Collected below are the density and Fermi velocity of 8 crystals of two elements, obtained from r2SCAN+D3(BJ) calculations carried out with GPAW.

```
crystal  structure  density (g/cm³)  mean Fermi velocity (×10⁵ m/s)
BiI      rock salt             7.53                           10.83
Li3Ag        Fm-3m             3.32                            8.20
LaS      rock salt             5.64                            7.36
GeC      NiAs type             6.81                            6.83
AuCl        I4/mmm             9.06                            5.64
CuSe        P4/nmm             6.32                            4.66
Ca2P          R-3m             1.80                            3.52
CdSe     rock salt             7.07                            3.14
```

At the upper end of the density values stands AuCl with 9.06 g/cm³. The lower end is held by Ca2P, with 1.80 g/cm³. In this set, knowing the density of a crystal says little about its Fermi velocity.